### Density and volume per atom for a set of crystals that contain mercury

VASP 6.6.1 calculations with OFR2 gave the density and volume per atom of the 6 crystals that contain mercury in the table. The mean atomic mass is not a calculated result but follows from the formula.

| crystal | structure | mean atomic mass (u) | density (g/cm³) | volume per atom (Å³) |
|---|---|---|---|---|
| Ag2HgSnTe4 | Fmm2 | 130.7 | 6.6 | 33.018 |
| CuAgHgSnTe4 | C2 | 125.1 | 6.7 | 31.218 |
| Zn2HgSe3 | I2_12_12_1 | 94.7 | 7.2 | 21.937 |
| HgS | rock salt | 116.3 | 9.3 | 20.682 |
| HgSe | rock salt | 139.8 | 10.1 | 23.075 |
| HgO | I4/mmm | 108.3 | 12.6 | 14.306 |

No crystal in the table exceeds Ag2HgSnTe4 in volume per atom (33.018 Å³), and none falls below HgO (14.306 Å³). Crystals with a larger volume per atom tend to have a lower density. An exception: HgSe has a larger volume per atom than Zn2HgSe3 (23.075 Å³ against 21.937 Å³), yet its density is higher (10.1 g/cm³ against 7.2 g/cm³). The higher density of HgSe despite its larger volume per atom comes from its heavier atoms: 139.8 u on average, against 94.7 u for Zn2HgSe3.